## Density and formation energy of crystals of space group Imma

The table below lists the density and formation energy of 8 crystals of space group Imma, all calculated with MACE-MPA-0+D3(BJ) in MACE.

```
crystal  density (g/cm³)  formation energy (eV/atom)
CdSnO2             6.374                      -1.196
Si2GeN4            4.971                      -0.797
ZrSnS4             4.068                      -1.046
LaYI2O2            5.753                      -3.062
LaGaO3             7.160                      -2.948
Ca3SiS             2.212                      -1.025
MgGa2O4            5.249                      -2.381
SrSnO3             6.268                      -2.513
```

Si2GeN4 stands out with the highest formation energy, -0.797 eV/atom, whereas the lowest value, -3.062 eV/atom, is found for LaYI2O2. As a rule, though not in every case, the crystals with a higher density are those with a lower formation energy. A counterexample is CdSnO2, whose density (6.374 g/cm³) is higher than that of LaYI2O2 (5.753 g/cm³) but whose formation energy (-1.196 eV/atom) is higher than the value for LaYI2O2 (-3.062 eV/atom). The 5 crystals that contain oxygen have a mean formation energy of -2.420 eV/atom, compared with -0.956 eV/atom for the others. Although the density is almost identical for CdSnO2 (6.374 g/cm³) and SrSnO3 (6.268 g/cm³), the formation energy is -1.196 eV/atom for the former and -2.513 eV/atom for the latter.